# Calculated mean nearest-neighbour distance, energy above the bulk and minimum direct gap for sheets that contain phosphorus

For 10 sheets that contain phosphorus I calculated the mean nearest-neighbour distance, energy above the bulk and minimum direct gap with rVV10 in the unnamed code. The results are in the table that follows.

```
crystal	form	mean nearest-neighbour distance (Å)	energy above the bulk (J/m²)	minimum direct gap (eV)
SiP	3 layers	2.29	0.39	1.2
Cd2AsPSe6	single layer	2.41	0.35	1.0
GaAsP2Se6	single layer	2.38	0.32	1.1
BP	3 layers	1.86	0.39	0.3
Ge3As2P	single layer	2.44	0.45	1.4
MgPSe3	single layer	2.34	0.32	1.9
Sn2AsPCl2	single layer	2.44	0.33	1.3
ZrTiP2Cl2	2 layers	2.51	0.37	1.3
AgBP2S6	3 layers	2.06	0.31	1.1
AlB3P4	single layer	1.94	0.37	0.6
```

Of all entries, MgPSe3 shows the largest minimum direct gap (1.9 eV), while BP shows the smallest minimum direct gap (0.3 eV). Mean nearest-neighbour distance and minimum direct gap broadly move together. Most crystals with a larger mean nearest-neighbour distance also have a larger minimum direct gap. One exception is Cd2AsPSe6: its mean nearest-neighbour distance is larger than that of SiP (2.41 Å against 2.29 Å), yet its minimum direct gap is smaller (1.0 eV against 1.2 eV).